The numbers below are calculated, not measured. They give mean nearest-neighbour distance and formation energy for 13 crystals that contain titanium, from r2SCAN runs in the unnamed plane-wave code.

```
crystal             mean nearest-neighbour distance (Å)  formation energy (eV/atom)
Sr2HfTiO6 (P4/mmm)                                2.144                       −3.52
LaTiO3 (Pnma)                                     2.100                       −3.51
Ti2O3 (R-3c)                                      2.013                       −3.17
TiTa2NbO8 (Cmmm)                                  2.007                       −2.93
HfTiPb2O6 (I4/m)                                  2.119                       −2.63
Ti3Ta3Al2C4 (P3m1)                                2.256                       −0.83
TiNb2Si2 (P4/mbm)                                 2.514                       −0.82
TiPt8 (I4/mmm)                                    2.726                       −0.49
TiNbPd14 (Cmmm)                                   2.733                       −0.35
Ti3In (P4/mmm)                                    2.835                       −0.14
TiAl4 (R-3m)                                      2.778                       −0.11
TiTa2W (Heusler)                                  2.809                       −0.01
TiCo2Hg (Heusler)                                 2.599                        0.09
```

Crystals with a larger mean nearest-neighbour distance mostly have a higher formation energy as well. It's a tendency, not a rule. TiTa2NbO8 and Sr2HfTiO6 are a counterexample. With 2.144 Å against 2.007 Å, Sr2HfTiO6 has the larger mean nearest-neighbour distance. But its formation energy is lower: −3.52 eV/atom, against −2.93 eV/atom for TiTa2NbO8. Ti3In has the largest mean nearest-neighbour distance, at 2.835 Å. TiTa2NbO8 has the smallest, at 2.007 Å.